## Point defects in crystals that contain selenium: calculated outward shift of the neighbours and maximum gap near the Fermi level

For 13 point defects in crystals that contain selenium, we calculated the outward shift of the neighbours and maximum gap near the Fermi level with PBE, using VASP. The results are collected in the table below.

```
crystal	crystal structure	defect	mean outward shift of neighbours (Å)	max. gap near the Fermi level (eV)
Zn2SeS	P-4m2	Se-on-S antisite, cell of 32 atoms	0.091	1.47
ZnCdSeS	P3m1	Se vacancy (next to 4 Zn), cell of 35 atoms	-0.043	0.90
Cd4TeSe2S	P3m1	Cd vacancy (next to 3 S and 1 Se), cell of 31 atoms	-0.035	0.67
Zn3TeSeS	P3m1	S vacancy, +0.75% biaxial strain in the (0001) plane, cell of 23 atoms	-0.005	0.66
BiSbTe2Se	–	Se vacancy, sheet, cell of 34 atoms	-0.070	0.53
BiSb3Te3Se3	–	Se-on-Te antisite (site 3 of 3), sheet, cell of 20 atoms	-0.030	0.52
AgBiTeSe	R3m	Bi-on-Ag antisite, cell of 28 atoms	0.099	0.47
PtSe2	–	Pt vacancy, sheet, cell of 35 atoms	-0.092	0.46
Cd3Te2Se	P3m1	Cd vacancy (next to 4 Te), cell of 23 atoms	-0.246	0.43
Ge2Sn4Te5Se	P3m1	Sn vacancy (site 4 of 4), cell of 35 atoms	0.040	0.42
Sn2Pb3SeS4	Cm	Pb vacancy (site 3 of 3), cell of 29 atoms	0.167	0.38
TiSn3Se2S6	Cm	S-on-Sn antisite (next to 5 S and 1 Se), cell of 24 atoms	-0.022	0.31
TlBiSe2	R-3m	Bi-on-Tl antisite, cell of 28 atoms	-0.195	0.25
```

The largest maximum gap near the Fermi level in the table belongs to the Se-on-S antisite in Zn2SeS (1.47 eV), and the smallest to the Bi-on-Tl antisite in TlBiSe2 (0.25 eV). Sorting the crystals by maximum gap near the Fermi level does not bring any clear order into their outward shifts of the neighbours. Taking only the 3 crystals that contain zinc, the mean maximum gap near the Fermi level comes to 1.01 eV. Over all other entries it is 0.44 eV.